## Maximum gap near the Fermi level and maximum atomic spin moment for a set of point defects in crystals that contain yttrium

Given below are maximum gap near the Fermi level and maximum atomic spin moment of 13 point defects in crystals that contain yttrium, as calculated with HSE06@PBE using GPAW 26.7.0. The crystal structures had been relaxed with a different method, PBEsol, before these calculations.

| crystal | crystal structure | defect | max. gap near the Fermi level (eV) | max. spin moment of an atom (μB) |
|---|---|---|---|---|
| YNbSi2O8 | I-4 | P-doped, cell of 24 atoms | 1.449 | 0.6 |
| Y2TaNbO8 | C2 | N-doped, cell of 24 atoms | 2.613 | 0.3 |
| YNbO4 | C2/c | 6.25% N | 2.748 | 0.2 |
| LaYNb2O8 | C2 | La-on-Nb antisite (site 2 of 2), cell of 24 atoms | 3.103 | 0.3 |
| La3YO6 | Cm | 8.33% N | 3.311 | 0.2 |
| LaYTa2O8 | C2 | Ta vacancy (site 2 of 2), cell of 23 atoms | 3.565 | 0.3 |
| LaYO3 | P3m1 | 25% Zr | 4.029 | 0.2 |
| YClO | P4/nmm | Se-doped, −1.5% biaxial strain in the (001) plane, cell of 24 atoms | 4.075 | 0.3 |
| YTaO4 | P2/c | Y-on-Ta antisite, cell of 24 atoms | 4.210 | 0.3 |
| YAlO3 | R32 | H interstitial, cell of 41 atoms | 4.675 | 0.2 |
| Y2AlGaO6 | R3 | Hf-doped, cell of 40 atoms | 5.032 | 0.3 |
| Y2Si2O7 | P2_1/c | 12.5% Zr | 5.441 | 0.6 |
| LuYF6 | P2/m | F vacancy (next to 3 F, 2 Lu and 1 Y), cell of 31 atoms | 7.473 | 0.1 |

The largest maximum gap near the Fermi level is found for the F vacancy in LuYF6 (7.473 eV), the smallest for P-doped YNbSi2O8 (1.449 eV). No clear relation between the maximum gap near the Fermi level and the maximum atomic spin moment is seen in this table. Averaged over the 4 crystals that contain niobium, the maximum gap near the Fermi level is 2.478 eV. Over the remaining crystals it is 4.646 eV.